Films with (100) faces that contain selenium, with calculated surface energy, electron affinity and mean nearest-neighbour distance

The surface energy, electron affinity and mean nearest-neighbour distance listed here for 17 films with (100) faces that contain selenium are calculated values. We obtained them with PBEsol in the unnamed code.

| crystal | crystal structure | film | surface energy (J/m²) | electron affinity (eV) | mean nearest-neighbour distance (Å) |
|---|---|---|---|---|---|
| Ag2SiSe3(100) | Cmc2_1 | 18.0 Å | 0.1 | 4.37 | 2.3674 |
| Cd3Hg2SeS4(100) | I-4m2 | 6.3 Å | 0.4 | 4.40 | 2.4930 |
| Zn5TeSe2S2(100) | Imm2 | 4.0 Å | 0.3 | 3.33 | 2.3206 |
| Zn4BeTe2Se3(100) | Imm2 | 8.1 Å | 0.4 | 3.57 | 2.3937 |
| Zn5Se2S3(100) | C2 | 13.0 Å | 0.9 | 4.35 | 2.2886 |
| Sr2Fe2Se2OF2(100) | I4/mmm | 4.0 Å | 0.6 | 4.21 | 2.2902 |
| ThSeO(100) | P4/nmm | 8.0 Å | 1.1 | 2.89 | 2.5124 |
| Cd3SeS2(100) | Imm2 | 6.3 Å | 0.4 | 4.13 | 2.4902 |
| Zn3Hg2Se5(100) | Imm2 | 8.2 Å | 0.3 | 4.35 | 2.4392 |
| Ba2HfSe4(100) | I4/mmm | 5.1 Å | 0.3 | 3.15 | 2.7340 |
| Zn5TeSe4(100) | I-4m2 | 4.1 Å | 0.3 | 3.35 | 2.3844 |
| Mg2ZnCdSe4(100) | I-42m | 11.8 Å | 1.1 | 5.30 | 2.4473 |
| Ag2HgGeSe4(100) | I-42m | 5.9 Å | 0.4 | 4.52 | 2.4123 |
| Bi2SeO2(100) | I4/mmm | 7.7 Å | 0.6 | 3.48 | 2.3068 |
| BeAg2SnSe4(100) | I-4 | 8.8 Å | 0.6 | 4.05 | 2.3502 |
| ZrSe2(100) | P2_1/c | 6.4 Å | 0.1 | 5.11 | 2.6116 |
| Ga2AgAsSe2(100) | I-4m2 | 4.0 Å | 0.4 | 4.31 | 2.3763 |

Of the crystals listed, Mg2ZnCdSe4(100) has the largest electron affinity (5.30 eV) and ThSeO(100) the smallest (2.89 eV). We see no clear connection between the mean nearest-neighbour distance and the electron affinity of these crystals. A nearly equal mean nearest-neighbour distance does not mean a similar electron affinity. Ag2SiSe3(100) has 2.3674 Å and 4.37 eV, Zn5TeSe4(100) has 2.3844 Å and 3.35 eV.